**Minimum optical phonon frequency, volume per atom and maximum zone-centre phonon frequency without LO shift in crystals that contain tin**

Using LAMMPS and the rigid-ion Morse method, we computed the minimum optical phonon frequency, volume per atom and maximum zone-centre phonon frequency without LO shift for 11 crystals that contain tin, and the table gathers them in one place.

```
crystal              min. optical phonon at Γ (cm⁻¹)  volume per atom (Å³)  max. phonon at Γ, no LO shift (cm⁻¹)
TiSn3O8 (Immm)                                130.23                11.591                                878.80
Ba4ZrSn3O12 (Im-3m)                            99.64                14.224                                817.30
Ba3Zr2SnO9 (P4/mmm)                            79.85                14.546                                835.25
Sc2ZnSnO6 (P-6m2)                              65.79                12.297                                751.86
BaCaSn2O6 (I-42m)                             -52.20                13.346                                842.38
Si2GeSnO8 (P2/m)                              -89.16                 9.450                                969.36
BaCaSnO4 (Cmc2_1)                            -134.24                15.094                                852.79
TiSi2SnO8 (Cmmm)                             -163.15                 9.719                                948.75
SiGe2SnO8 (Immm)                             -165.26                 9.809                               1000.61
BaSc2SnO6 (P4/mmm)                           -182.61                13.362                                934.20
ZnSnO3 (I4/mcm)                              -260.16                11.956                                941.08
```

- The maximum zone-centre phonon frequency without LO shift and the volume per atom are broadly linked in an inverse way, in that crystals with a higher maximum zone-centre phonon frequency without LO shift mostly show a smaller volume per atom.
- The tendency does not hold everywhere. Compared with Sc2ZnSnO6, BaCaSnO4 has a higher maximum zone-centre phonon frequency without LO shift (852.79 cm⁻¹ against 751.86 cm⁻¹) but a larger volume per atom (15.094 Å³ against 12.297 Å³).
- On average, the volume per atom is 9.659 Å³ for the 3 crystals that contain silicon and 13.302 Å³ for the remaining ones.

If any phonon frequency in the table is negative, the structure has an imaginary mode. That is enough to say that the crystal is not stable in this form.